Minimum direct gap, ionisation energy and surface energy of films with (001) faces: calculated values

For 7 films with (001) faces, the minimum direct gap, ionisation energy and surface energy were calculated with PBEsol, using Quantum ESPRESSO. The results are collected in the following table.

\begin{tabular}{lrrrrr}
\hline
crystal & crystal structure & film & minimum direct gap (eV) & ionisation energy (eV) & surface energy (J/m²) \\
\hline
LiCl(001) & rock salt & 15.4 Å & 6.0 & 7.05 & 0.18 \\
NaClO3(001) & P2\_1/m & 18.7 Å & 5.0 & 6.75 & 0.10 \\
RbCl(001) & rock salt & 16.4 Å & 4.8 & 6.06 & 0.12 \\
RbTcO4(001) & I4\_1/a & 13.1 Å & 3.6 & 7.50 & 0.13 \\
HfTiO4(001) & P2\_1 & 10.1 Å & 2.7 & 4.46 & 2.56 \\
ZrTiO4(001) & P2/c & 10.2 Å & 2.3 & 6.15 & 1.10 \\
GeO2(001) & P4\_12\_12 & 5.4 Å & 2.0 & 8.05 & 1.58 \\
\hline
\end{tabular}

The highest surface energy in the table was that of HfTiO4(001), 2.56 J/m², and the lowest was that of NaClO3(001), 0.10 J/m². Where the minimum direct gap was larger, the surface energy was mostly lower. This did not hold for LiCl(001) and RbCl(001). The minimum direct gap of LiCl(001) was larger (6.0 eV against 4.8 eV), while its surface energy was higher (0.18 J/m² against 0.12 J/m²). Averaged over the 3 crystals that contain chlorine, the surface energy came to 0.13 J/m², against 1.34 J/m² for the remaining crystals.